### Computed longitudinal speed of sound, mean nearest-neighbour distance and bulk modulus, crystals that contain magnesium

For 19 crystals that contain magnesium, the table gives the longitudinal speed of sound, mean nearest-neighbour distance and bulk modulus as calculated with PBEsol in VASP.

| crystal | longitudinal speed of sound (km/s) | mean nearest-neighbour distance (Å) | bulk modulus (GPa) |
|---|---|---|---|
| MgZnO2 (P4/nmm) | 7.528 | 2.1057 | 173.7 |
| Mg6WSeO12 (R-3) | 7.200 | 1.9090 | 143.0 |
| MgZn2CdO4 (I-42m) | 5.662 | 1.9979 | 127.5 |
| Mg3ZnO4 (P-43m) | 7.260 | 1.9740 | 127.3 |
| SrMgO2 (P4/mmm) | 6.996 | 2.3937 | 112.2 |
| MgAuSn (half-Heusler) | 3.726 | 2.7782 | 78.0 |
| Mg2AuAs (Heusler) | 4.108 | 2.8747 | 76.8 |
| LuYMgAl (F-43m) | 4.450 | 3.1184 | 60.4 |
| Mg2Hg2SeS3 (Fmm2) | 3.844 | 2.4876 | 56.0 |
| MgCdPb2P4 (I-4) | 4.025 | 2.5571 | 55.0 |
| MgCdSe2 (Pmc2_1) | 3.926 | 2.5860 | 49.9 |
| BaMgAl3 (I-4m2) | 5.410 | 2.8757 | 48.7 |
| MgZnCd2Te4 (Pmm2) | 3.433 | 2.7147 | 42.0 |
| Mg2TeSe (Pmn2_1) | 4.021 | 2.6250 | 41.2 |
| Li2Mg2BiAs (P-4m2) | 4.296 | 2.7494 | 40.6 |
| NaMg2AlSe4 (I-42m) | 4.050 | 2.4918 | 38.8 |
| SrMg2 (P6_3/mmc) | 4.519 | 3.3211 | 27.2 |
| RbMgSb (P4/nmm) | 3.260 | 3.1782 | 22.4 |
| Cs3MgCl5 (I4/mcm) | 2.677 | 2.8292 | 13.2 |

MgZnO2 shows the highest bulk modulus in the table, at 173.7 GPa, while Cs3MgCl5 has the lowest, at 13.2 GPa. As a rule, where the mean nearest-neighbour distance is larger, the bulk modulus is lower. The tendency does not hold for Mg2AuAs and NaMg2AlSe4. With 2.8747 Å against 2.4918 Å, Mg2AuAs has the larger mean nearest-neighbour distance, yet its bulk modulus (76.8 GPa) is higher than that of NaMg2AlSe4 (38.8 GPa). The mean nearest-neighbour distance of MgAuSn (2.7782 Å) is close to that of Cs3MgCl5 (2.8292 Å), while their bulk moduli differ clearly: 78.0 GPa against 13.2 GPa.